### Results for band gap and volume per atom of crystals of space group R32 that contain oxygen

In the table that follows, 9 crystals of space group R32 that contain oxygen are listed together with their band gap and volume per atom, as calculated with PBEsol in GPAW. The column of mean atomic masses is derived from the formulae and does not depend on the calculations.

| crystal | mean atomic mass (u) | band gap (eV) | volume per atom (Å³) |
|---|---|---|---|
| SnPbO3 | 74.8 | 1.415 | 14.777 |
| Y2ZrPbO6 | 57.2 | 1.903 | 14.615 |
| YSc2InO6 | 39.0 | 2.228 | 12.222 |
| LaRu2BiO6 | 64.6 | 0.000 | 11.994 |
| Ta2CuAgO6 | 62.9 | 0.754 | 11.460 |
| SrHfFe2O6 | 47.4 | 0.000 | 10.670 |
| VFeO3 | 31.0 | 0.000 | 9.769 |
| YTiAl2O6 | 28.7 | 0.000 | 9.724 |
| CaZrCo2O6 | 34.5 | 0.273 | 9.648 |

- The mean band gap is 1.377 eV among the 3 crystals that contain yttrium and 0.407 eV among the remaining ones.
- The band gap and the volume per atom are broadly related in the same sense, a larger band gap usually going with a larger volume per atom.
- Comparison of CaZrCo2O6 with LaRu2BiO6 shows a departure from this pattern. The band gap of CaZrCo2O6 is larger (0.273 eV compared with 0.000 eV), whereas its volume per atom is smaller (9.648 Å³ compared with 11.994 Å³).
- A further exception is provided by YSc2InO6 and SnPbO3. The larger band gap is found for YSc2InO6 (2.228 eV against 1.415 eV), yet its volume per atom of 12.222 Å³ is smaller than the 14.777 Å³ obtained for SnPbO3.

Some of these crystals exist only on paper, and calculations of this kind do not show which of them can be made.